**Films that contain nickel: work function, density of states near the Fermi level and mean nearest-neighbour distance**

The 13 films that contain nickel in this table are compared by work function, density of states near the Fermi level and mean nearest-neighbour distance. The calculations used PBEsol and were run in the unnamed code.

<table>
<tr><th>crystal</th><th>crystal structure</th><th>film</th><th>work function (eV)</th><th>DOS within 0.2 eV of the Fermi level (states/eV per atom)</th><th>mean nearest-neighbour distance (Å)</th></tr>
<tr><td>GaNi7P2(100)</td><td>I4/mmm</td><td>5.4 Å</td><td>4.74</td><td>0.616</td><td>2.2357</td></tr>
<tr><td>CoNiSi4(11-20)</td><td>–</td><td>9 Å, Co at the surface</td><td>5.04</td><td>0.392</td><td>2.2894</td></tr>
<tr><td>NiRuSi3Ge(101)</td><td>–</td><td>13 Å, Ge at the surface</td><td>4.53</td><td>0.298</td><td>2.3138</td></tr>
<tr><td>NiPdSi2(010)</td><td>Pmn2_1</td><td>10.7 Å</td><td>4.79</td><td>0.336</td><td>2.3289</td></tr>
<tr><td>Al4Ni3(001)</td><td>C2/m</td><td>4.5 Å</td><td>4.51</td><td>0.603</td><td>2.3746</td></tr>
<tr><td>Al3CoNi2(10-10)</td><td>P-3m1</td><td>17.5 Å</td><td>4.48</td><td>0.642</td><td>2.4198</td></tr>
<tr><td>Al2Ni3Cu4(010)</td><td>–</td><td>11 Å, Al at the surface</td><td>4.68</td><td>0.545</td><td>2.4205</td></tr>
<tr><td>FeNi(101)</td><td>–</td><td>10 Å, Fe at the surface</td><td>5.09</td><td>0.887</td><td>2.4459</td></tr>
<tr><td>Ni3Sn4(001)</td><td>C2/m</td><td>10.0 Å</td><td>4.37</td><td>0.583</td><td>2.5356</td></tr>
<tr><td>In4Ni(110)</td><td>Ccce</td><td>10.9 Å</td><td>4.01</td><td>0.543</td><td>2.5486</td></tr>
<tr><td>Ni3Sn2Bi2(110)</td><td>C2/m</td><td>11.6 Å</td><td>4.34</td><td>0.481</td><td>2.5594</td></tr>
<tr><td>Sc5NiCu2Ag2(110)</td><td>–</td><td>9 Å, Cu at the surface</td><td>3.38</td><td>0.976</td><td>2.6575</td></tr>
<tr><td>Th3ZrNi4(100)</td><td>–</td><td>14 Å, Zr at the surface</td><td>3.18</td><td>1.047</td><td>2.6585</td></tr>
</table>

The work function is largest for FeNi(101) (5.09 eV) and smallest for Th3ZrNi4(100) (3.18 eV). Sorted by work function, the crystals fall roughly into the reverse order by mean nearest-neighbour distance. A larger work function usually comes with a smaller mean nearest-neighbour distance.

The tendency does not hold for FeNi(101) and NiRuSi3Ge(101). The work function of FeNi(101), 5.09 eV, is larger than that of NiRuSi3Ge(101), 4.53 eV, but its mean nearest-neighbour distance, 2.4459 Å, is larger than the 2.3138 Å of NiRuSi3Ge(101). Of the crystals in the table, 3 contain silicon. Their mean work function is 4.79 eV, against 4.28 eV for the remaining crystals.